Table of bulk modulus, mean nearest-neighbour distance and Young's modulus for crystals of three elements

For 6 crystals of three elements, the table gives the bulk modulus, mean nearest-neighbour distance and Young's modulus as calculated with PBEsol. The calculations were run in SIESTA 5.4.2.

| crystal | bulk modulus (GPa) | mean nearest-neighbour distance (Å) | Young's modulus (GPa) |
|---|---|---|---|
| NiPdSi2 (Pmn2_1) | 171.2 | 2.335 | 180 |
| GaInS2 (P4/mmm) | 69.8 | 2.711 | 74 |
| NaAsSe2 (R-3m) | 44.2 | 2.787 | 66 |
| CdAsP (I2_12_12_1) | 50.0 | 2.437 | 64 |
| LiTaO3 (Cmcm) | 76.0 | 1.901 | 58 |
| Ba2PBr (R-3m) | 32.3 | 3.230 | 44 |

The largest mean nearest-neighbour distance in the table belongs to Ba2PBr (3.230 Å), and the smallest to LiTaO3 (1.901 Å). Across most of the table, the crystals with a higher bulk modulus are the ones with a smaller mean nearest-neighbour distance. This does not hold for NiPdSi2 and LiTaO3. Although NiPdSi2 has the higher bulk modulus of the two (171.2 GPa against 76.0 GPa), its mean nearest-neighbour distance is larger, at 2.335 Å against 1.901 Å.